## Crystals that contain selenium: Poisson's ratio and formation energy

The table below lists Poisson's ratio and formation energy for 10 crystals that contain selenium. All values were calculated with rVV10 in the unnamed plane-wave code.

```
crystal	structure	Poisson's ratio	formation energy (eV/atom)
ZnSiSe3	R-3	0.33	-0.314
Ni2PtSe6	R-3	0.30	-0.284
Ge3SnTeSe3	Pm	0.29	-0.258
PtTeSe	P-3m1	0.28	-0.322
SnSe	Pnma	0.28	-0.470
Sn4SeS7	P3m1	0.26	-0.469
Ga2Se2S3	C2/m	0.26	-0.432
Ge2SeS	Pmn2_1	0.26	-0.344
Ga2Se5	C2/m	0.26	-0.364
Ge4Te3Se	R-3m	0.24	-0.129
```

Sorting by Poisson's ratio doesn't bring the formation energy into any clear order. Averaged over the 3 crystals that contain tellurium, the formation energy is −0.236 eV/atom. For the rest it is −0.382 eV/atom.